### Comparing effective electron mass and band gap among crystals of space group Pnma

Using GPAW 26.7.0 with GLLB-SC, the effective electron mass and band gap were calculated for 17 crystals of space group Pnma, and the results are gathered in the table. The crystal structures had been relaxed beforehand with r2SCAN.

| crystal | electron mass (mₑ) | band gap (eV) |
|---|---|---|
| In2Se3 | 0.18 | 1.9 |
| As2Se3 | 0.20 | 1.1 |
| CdSnO3 | 0.22 | 2.6 |
| ZnSnO3 | 0.23 | 3.1 |
| Bi2Se3 | 0.33 | 1.9 |
| BiSeI | 0.36 | 2.8 |
| MgSnO3 | 0.36 | 4.7 |
| SrSnO3 | 0.36 | 4.0 |
| BiSI | 0.41 | 3.3 |
| CuSbSe2 | 0.47 | 1.4 |
| K2ZrO3 | 0.59 | 7.6 |
| PbCl2 | 0.96 | 6.3 |
| Ga2Se3 | 1.05 | 2.3 |
| LiTaO3 | 1.33 | 5.2 |
| KTaO3 | 1.37 | 4.3 |
| NaTaO3 | 1.73 | 4.6 |
| KClO3 | 3.23 | 8.7 |

There is a general trend for the band gap to be larger where the effective electron mass is larger. Still, there are departures from the trend, such as CuSbSe2 and ZnSnO3. Here CuSbSe2 has the larger effective electron mass, at 0.47 mₑ against 0.23 mₑ, while its band gap is smaller, at 1.4 eV against 3.1 eV. Of all entries, KClO3 shows the largest band gap, 8.7 eV, and As2Se3 the smallest, 1.1 eV.